This table collects 6 crystals that contain aluminium. Their density, estimated Vickers hardness and longitudinal speed of sound were calculated with GPAW at the PBE level.

```
crystal   structure  density (g/cm³)  estimated Vickers hardness (GPa)  longitudinal speed of sound (km/s)
AlGa5As6         Cm             4.78                               6.0                                 4.9
Al2SbAs         R3m             3.89                               5.0                                 5.1
AlAs           Pa-3             3.91                               6.4                                 5.6
AlBAs2         P3m1             4.18                               8.7                                 6.2
Al2AsP         P3m1             2.99                               6.3                                 6.6
Al2PN           R3m             2.67                               8.6                                 8.3
```

As a rule of thumb for this set, the higher the density, the lower the longitudinal speed of sound, with some exceptions. The trend does not hold for AlBAs2 and Al2SbAs. AlBAs2 has a higher density than Al2SbAs (4.18 g/cm³ and 3.89 g/cm³). Its longitudinal speed of sound of 6.2 km/s is still higher than the 5.1 km/s of Al2SbAs. The highest density in this set belongs to AlGa5As6 (4.78 g/cm³). The lowest belongs to Al2PN (2.67 g/cm³).